Crystals of space group P4mm that contain oxygen: band gaps

Listed: band gaps of 7 crystals of space group P4mm that contain oxygen, computed with PW91 in GPAW. A separate PBEsol relaxation preceded these calculations. Mean atomic masses are taken from the formulas, not from the calculations.

```
crystal    band gap (eV)  mean atomic mass (u)
TaNb2VO10          0.235                  41.3
Ta3NbO10           1.329                  56.8
Ta3SbO10           1.470                  58.9
PbTiO3             1.694                  60.6
SrTi2PbO6          1.927                  48.7
HfPbO3             2.257                  86.7
ZrTiPb2O6          2.280                  64.9
```

- The band gap ranges from 0.235 eV for TaNb2VO10 to 2.280 eV for ZrTiPb2O6.
- A tendency is seen: as the mean atomic mass rises, the band gap mostly rises with it.
- Against this trend, the band gap of Ta3SbO10 (1.470 eV) is smaller than that of SrTi2PbO6 (1.927 eV), even though the mean atomic mass of Ta3SbO10 (58.9 u) is higher than that of SrTi2PbO6 (48.7 u).
- The 4 crystals that contain lead have a mean band gap of 2.039 eV, the others a mean of 1.011 eV.